**The defect formation energy and outward shift of the neighbours of silicon vacancies**

Using VASP at the r2SCAN level, we obtain the defect formation energy and outward shift of the neighbours for 13 silicon vacancies. The table below summarizes them.

| crystal | crystal structure | defect | defect formation energy (eV) | mean outward shift of neighbours (Å) |
|---|---|---|---|---|
| SiO2 | rutile | Si vacancy, cell of 23 atoms | 14.989 | 0.116 |
| SiGe | Imm2 | Si vacancy (site 3 of 5), cell of 31 atoms | 3.253 | −0.072 |
| Si11Ge | Pmm2 | Si vacancy (site 5 of 7), cell of 23 atoms | 3.608 | −0.112 |
| Si5Ge7 | R3 | Si vacancy (site 3 of 5), cell of 23 atoms | 3.193 | −0.247 |
| Si2GeSn | P-4m2 | Si vacancy, cell of 31 atoms | 2.125 | −0.202 |
| TiTaSi4 | F222 | Si vacancy (14-fold site), cell of 35 atoms | 2.123 | −0.041 |
| Si3Sn | Cmcm | Si vacancy (next to 2 Si and 2 Sn), cell of 31 atoms | 2.412 | −0.160 |
| Si4GeC | P3m1 | Si vacancy (site 3 of 4), cell of 23 atoms | 2.542 | 0.273 |
| Si7Ge | I-42m | Si vacancy (site 3 of 3), cell of 31 atoms | 3.811 | −0.082 |
| ZrCuSiP | P4/nmm | Si vacancy, cell of 31 atoms | 1.954 | 0.015 |
| Si15Ge | Amm2 | Si vacancy (site 3 of 8), cell of 31 atoms | 3.518 | −0.076 |
| Si3C | R-3m | Si vacancy (next to 4 Si), cell of 31 atoms | 0.136 | −0.358 |
| Si | diamond | Si vacancy, cell of 53 atoms | 3.530 | −0.083 |

The outward shift of the neighbours does not follow the defect formation energy in any evident way here. The Si vacancy in SiO2 shows the highest defect formation energy in the table (14.989 eV), while the Si vacancy in Si3C shows the lowest (0.136 eV).

The defects are neutral, and their energies refer to atoms exchanged with the pure elements.